Table of surface energy and mean nearest-neighbour distance for films with (010) faces that contain nickel

Listed are 8 films with (010) faces that contain nickel with their surface energy and mean nearest-neighbour distance, as calculated by MACE-MPA-0 in MACE 0.3.16.

| crystal | crystal structure | film | surface energy (J/m²) | mean nearest-neighbour distance (Å) |
|---|---|---|---|---|
| NiPdGe2(010) | Pmc2_1 | 12.0 Å | 1.3 | 2.44 |
| Ni2SiGe(010) | Pmn2_1 | 10.7 Å | 1.5 | 2.33 |
| NiCu3(010) | C2/m | 6.3 Å | 1.7 | 2.45 |
| FeCoNi(010) | Imm2 | 3.5 Å | 2.2 | 2.40 |
| VNi2(010) | Immm | 3.5 Å | 2.6 | 2.37 |
| FeNiB2(010) | Amm2 | 8.7 Å | 2.6 | 1.93 |
| CoNiSi2(010) | Pmc2_1 | 5.8 Å | 2.9 | 2.23 |
| FeNiB(010) | Ima2 | 10.0 Å | 3.0 | 2.05 |

Crystals with a higher surface energy tend to have a smaller mean nearest-neighbour distance, though not without exceptions. The tendency does not hold for FeCoNi(010) compared with Ni2SiGe(010). With surface energy values of 2.2 J/m² and 1.5 J/m², their mean nearest-neighbour distances are 2.40 Å and 2.33 Å, so the mean nearest-neighbour distance of FeCoNi(010) is larger.